### Calculated maximum atomic spin moment and maximum gap near the Fermi level for point defects in crystals that contain oxygen

Below you'll find maximum atomic spin moment and maximum gap near the Fermi level of 7 point defects in crystals that contain oxygen, as calculated with HISS in the unnamed plane-wave code. Structures came from an earlier relaxation with HSE06.

```
crystal      crystal structure                      defect  max. spin moment of an atom (μB)  max. gap near the Fermi level (eV)
MgTi2O5                   Cmcm   P-doped, cell of 48 atoms                             0.496                                 2.8
Si2N2O                  Cmc2_1  Mn-doped, cell of 40 atoms                             2.658                                 3.0
BaSc2Se4O12                P-1  Bi-doped, cell of 38 atoms                             0.422                                 4.6
AlCuO2                P6_3/mmc  Se-doped, cell of 32 atoms                             0.374                                 1.7
ZrO2                    P2_1/c  Mn-doped, cell of 24 atoms                             2.825                                 4.0
Y2Si2O7                 P2_1/m   B-doped, cell of 44 atoms                             0.396                                 4.5
TiO2                  I4_1/amd  As-doped, cell of 30 atoms                             0.455                                 2.1
```

There's no obvious connection between maximum atomic spin moment and maximum gap near the Fermi level in these numbers. Of all entries, Mn-doped ZrO2 shows the largest maximum atomic spin moment, 2.825 μB, and Se-doped AlCuO2 the smallest, 0.374 μB.